## Crystals of space group Pnma that contain selenium, with volume per atom and band gap

The table lists volume per atom and band gap for 10 crystals of space group Pnma that contain selenium. All values were calculated with PBEsol in the unnamed code.

| crystal | volume per atom (Å³) | band gap (eV) |
|---|---|---|
| LaYSe3 | 27.3 | 1.7 |
| LaLuSe3 | 26.4 | 1.7 |
| Bi2Se2S | 26.7 | 1.1 |
| Bi2SeS2 | 25.3 | 0.9 |
| Bi2Se3 | 27.4 | 0.9 |
| In2Se3 | 30.5 | 0.8 |
| TlAgSe | 23.4 | 0.4 |
| TiSe | 16.8 | 0.0 |
| CuPSe | 18.9 | 0.0 |
| BaFe2Se3 | 22.7 | 0.0 |

The largest volume per atom is found for In2Se3 (30.5 Å³), the smallest for TiSe (16.8 Å³). Where the volume per atom is larger, the band gap is usually larger as well. The trend is not followed by In2Se3 and LaLuSe3. The volume per atom of In2Se3 is larger (30.5 Å³, against 26.4 Å³ for LaLuSe3), while the band gap of In2Se3, at 0.8 eV, is smaller than the 1.7 eV of LaLuSe3. The volume per atom of LaYSe3 (27.3 Å³) is close to that of Bi2Se3 (27.4 Å³). Their band gap, however, is 1.7 eV and 0.9 eV respectively.